The following values of volume per atom, formation energy and band gap were computed for 8 crystals of space group R-3m. All calculations were performed with r2SCAN+D3(BJ) in VASP 6.6.1.

```
crystal    volume per atom (Å³)  formation energy (eV/atom)  band gap (eV)
Ga2GeTe4                   27.2                       -0.06            0.0
AlAu                       16.4                       -0.28            0.0
Bi2Sb2Se3                  29.7                       -0.30            0.0
PtSeS                      20.2                       -0.45            0.3
In2S3                      22.4                       -0.80            1.0
B4PN3                      11.1                       -0.84            2.9
NbBSe                      15.0                       -0.93            0.0
ScHO2                      10.0                       -2.81            4.5
```

Of the crystals listed, Bi2Sb2Se3 has the largest volume per atom (29.7 Å³), while ScHO2 has the smallest volume per atom (10.0 Å³). A tendency can be seen in the table: where the formation energy is higher, the volume per atom is usually larger too. Exceptions do occur. For AlAu, a formation energy of -0.28 eV/atom is found together with a volume per atom of 16.4 Å³, and for In2S3, a formation energy of -0.80 eV/atom together with a volume per atom of 22.4 Å³. Thus AlAu has the higher formation energy, but its volume per atom is smaller.